### Calculated density of states near the Fermi level, c-axis product of resistivity and mean free path and mean nearest-neighbour distance for crystals of space group I4/mmm

The table below lists the density of states near the Fermi level, c-axis product of resistivity and mean free path and mean nearest-neighbour distance of 8 crystals of space group I4/mmm, calculated with PBEsol in the unnamed code.

```
crystal   DOS within 0.2 eV of the Fermi level (states/eV per atom)  c-axis product of resistivity and mean free path (×10⁻¹⁶ Ω m²)  mean nearest-neighbour distance (Å)
Cu3Ag                                                         0.290                                                            7.09                                 2.62
Sc2BC2                                                        0.364                                                           10.18                                 1.77
BaAg2As2                                                      0.396                                                           16.98                                 2.81
HfF2                                                          0.543                                                            5.22                                 2.30
ZrF2                                                          0.624                                                            6.25                                 2.30
VNi3                                                          0.663                                                           11.23                                 2.46
Zr3Ag                                                         1.120                                                           12.03                                 3.01
Ti2In                                                         1.134                                                           14.07                                 2.85
```

Of all the crystals listed, BaAg2As2 comes out with the largest c-axis product of resistivity and mean free path (16.98 ×10⁻¹⁶ Ω m²), while HfF2 has the smallest (5.22 ×10⁻¹⁶ Ω m²). A larger mean nearest-neighbour distance tends to come with a larger c-axis product of resistivity and mean free path in this table. It does not hold for Zr3Ag and BaAg2As2. Here the crystal with the larger mean nearest-neighbour distance, Zr3Ag (3.01 Å against 2.81 Å), is also the one whose c-axis product of resistivity and mean free path is smaller (12.03 ×10⁻¹⁶ Ω m² against 16.98 ×10⁻¹⁶ Ω m²).